### Computed density of states near the Fermi level and surface energy, films that contain zinc

This table holds the density of states near the Fermi level and surface energy of 11 films that contain zinc, calculated with PBE in VASP.

```
crystal	crystal structure	film	DOS within 0.2 eV of the Fermi level (states/eV per atom)	surface energy (J/m²)
NbZn3(111)	Cu3Au type	4.5 Å	0.890	1.458
Zn2Cu5(11-20)	R-3m	6.6 Å	0.387	1.321
Zn2NiPd(110)	Pmmm	8.6 Å	0.382	1.234
ZnCu(110)	CsCl type	8.4 Å	0.367	1.086
ScZn2(001)	I4_1/amd	5.9 Å	0.812	0.877
SrZnAlSi2(11-20)	P3m1	8.3 Å	0.564	0.776
Ca2ZnPt(010)	Amm2	4.2 Å	0.374	0.610
LiZn(111)	Fd-3m	3.6 Å	0.505	0.557
ZnCd(11-20)	WC type	8.7 Å	0.411	0.417
ZnCuSe2(11-20)	R3m	4.0 Å	0.915	0.305
MgZnSe2(110)	P4/mmm	8.2 Å	0.102	0.263
```

I see no clear relation between density of states near the Fermi level and surface energy in this table. The density of states near the Fermi level ranges from 0.102 states/eV per atom for MgZnSe2(110) to 0.915 states/eV per atom for ZnCuSe2(11-20).